Below are 10 point defects in crystals that contain silicon with their defect formation energy and outward shift of the neighbours, each calculated with PBEsol using GPAW.

\begin{tabular}{lrrrr}
\hline
crystal & crystal structure & defect & defect formation energy (eV) & mean outward shift of neighbours (Å) \\
\hline
CrSiTe3 & – & Cr-on-Si antisite, sheet, cell of 30 atoms & 1.348 & -0.1 \\
Si8Ge3Sn & P3m1 & Si vacancy (site 5 of 8), cell of 35 atoms & 2.515 & -0.4 \\
Si9Ge & R3m & Si vacancy (site 8 of 9), cell of 29 atoms & 2.689 & -0.6 \\
TaWMoSi6 & Fmm2 & Si vacancy (next to 3 Mo, 5 Si, 1 Ta and 1 W), cell of 26 atoms & 3.063 & 0.0 \\
Si2Ge & P3m1 & Si vacancy (site 6 of 8), cell of 35 atoms & 3.170 & -0.4 \\
TaSi2 & P6\_222 & Ta vacancy, cell of 26 atoms & 3.590 & -0.1 \\
SiGe & zinc blende & Ge vacancy, cell of 31 atoms & 3.639 & -0.3 \\
Si5PbC6 & Pm & Si-on-C antisite (site 3 of 6), cell of 24 atoms & 3.688 & 0.2 \\
SnSiO4 & Cmmm & O vacancy (3-fold site), cell of 23 atoms & 3.875 & 0.1 \\
TiSi2GeO8 & Immm & Si vacancy, cell of 35 atoms & 13.935 & 0.2 \\
\hline
\end{tabular}

The table places the Si vacancy in TiSi2GeO8 at the top in defect formation energy with 13.935 eV and the Cr-on-Si antisite in CrSiTe3 at the bottom with 1.348 eV. In most pairs of crystals, the one with the higher defect formation energy also has the larger outward shift of the neighbours. Against the trend, the outward shift of the neighbours of the Si vacancy in Si2Ge is smaller than that of the Cr-on-Si antisite in CrSiTe3, -0.4 Å against -0.1 Å, although its defect formation energy is higher, 3.170 eV against 1.348 eV. The tendency fails for the Ge vacancy in SiGe and the Si vacancy in TaWMoSi6 too. Here the Ge vacancy in SiGe has the higher defect formation energy, 3.639 eV against 3.063 eV, but its outward shift of the neighbours (-0.3 Å) is smaller than that of the Si vacancy in TaWMoSi6 (0.0 Å). A similar defect formation energy does not mean a similar outward shift of the neighbours: the Ge vacancy in SiGe has 3.639 eV and -0.3 Å, the Si-on-C antisite in Si5PbC6 has 3.688 eV and 0.2 Å.

The defect energies apply to neutral defects, with atoms exchanged with the pure elements.